Crystals of space group I4/mcm, calculated lattice parameter a and density

The lattice parameter a and density given here for 9 crystals of space group I4/mcm were calculated, with SevenNet-0+D3(BJ) as the method and SevenNet 0.13.0 as the code. Unlike the other columns, the mean atomic mass is simply worked out from the formula.

\begin{tabular}{lrrr}
\hline
crystal & a (Å) & mean atomic mass (u) & density (g/cm³) \\
\hline
SrZrO3 & 5.792 & 45.4 & 5.34 \\
LaScO3 & 5.674 & 46.4 & 5.86 \\
CsPb2Cl5 & 8.105 & 90.6 & 4.93 \\
SrTiO3 & 5.525 & 36.7 & 5.08 \\
AlBiO3 & 5.303 & 56.8 & 8.80 \\
LaAlO3 & 5.346 & 42.8 & 6.53 \\
ScAlO3 & 5.146 & 24.0 & 4.18 \\
LaLuO3 & 5.840 & 72.4 & 8.38 \\
SrHfO3 & 5.741 & 62.8 & 7.63 \\
\hline
\end{tabular}

As a rule, the mean atomic mass tends to be higher where the lattice parameter a is larger. Compare SrZrO3 and AlBiO3: SrZrO3 has a larger lattice parameter a, 5.792 Å against 5.303 Å, and still its mean atomic mass of 45.4 u is lower than the 56.8 u of AlBiO3.